Point defects in crystals that contain thallium: calculated defect formation energy, outward shift of the neighbours and maximum shift of a host atom

Calculations with r2SCAN, run in the unnamed code, gave the defect formation energy, outward shift of the neighbours and maximum shift of a host atom of 13 point defects in crystals that contain thallium, which are listed in the table.

| crystal | crystal structure | defect | defect formation energy (eV) | mean outward shift of neighbours (Å) | max. shift of a host atom (Å) |
|---|---|---|---|---|---|
| Tl3AsSe3 | R3m | Se-on-As antisite, cell of 28 atoms | 1.287 | 0.14 | 0.183 |
| Cr2Tl | I4/mmm | Tl-on-Cr antisite, cell of 27 atoms | 3.647 | 0.23 | 0.245 |
| Tl2O | – | Tl vacancy, sheet, cell of 35 atoms | 0.593 | 0.22 | 0.224 |
| TlPd3 | I4/mmm | Tl-on-Pd antisite (site 3 of 3), cell of 32 atoms | 1.537 | 0.04 | 0.151 |
| Y2InTl5 | I4/mmm | Tl vacancy (next to 2 In, 6 Tl and 4 Y), cell of 31 atoms | 0.505 | -0.07 | 0.160 |
| LuTlSe2 | R-3m | Se vacancy, cell of 27 atoms | 4.111 | 0.16 | 0.416 |
| TlCu2Te2 | I4/mmm | Tl-on-Cu antisite, cell of 25 atoms | 1.057 | 0.20 | 0.281 |
| TlCl | rock salt | Cl vacancy, cell of 31 atoms | 1.179 | -0.12 | 0.125 |
| Tl3SbS3 | R3m | Tl vacancy, cell of 27 atoms | 1.805 | 0.13 | 0.232 |
| CsKTl2O2 | P-1 | K vacancy, cell of 35 atoms | 2.550 | 0.25 | 0.286 |
| RbTlTe | Pnma | Tl-on-Rb antisite, cell of 24 atoms | 1.549 | -0.05 | 0.112 |
| Tl2Pt | I4/mcm | Tl-on-Pt antisite, cell of 24 atoms | 1.096 | 0.11 | 0.144 |
| Tl2HgSiTe4 | I-42m | Si vacancy, cell of 31 atoms | 1.964 | 0.59 | 0.932 |

The outward shift of the neighbours and the maximum shift of a host atom mostly rose together: crystals with a larger outward shift of the neighbours generally showed a larger maximum shift of a host atom. The Tl-on-Cr antisite in Cr2Tl did not follow this tendency. Its outward shift of the neighbours was larger than that of the Se vacancy in LuTlSe2 (0.23 Å against 0.16 Å), yet its maximum shift of a host atom was smaller, at 0.245 Å against 0.416 Å. The Tl-on-Pt antisite in Tl2Pt and the Tl vacancy in Y2InTl5 were a further exception: the Tl-on-Pt antisite in Tl2Pt had the larger outward shift of the neighbours of the two (0.11 Å against -0.07 Å), yet its maximum shift of a host atom was smaller than that of the Tl vacancy in Y2InTl5 (0.144 Å against 0.160 Å). Of the crystals in the table, the Si vacancy in Tl2HgSiTe4 had the largest outward shift of the neighbours, at 0.59 Å, and the Cl vacancy in TlCl the smallest outward shift of the neighbours, at -0.12 Å.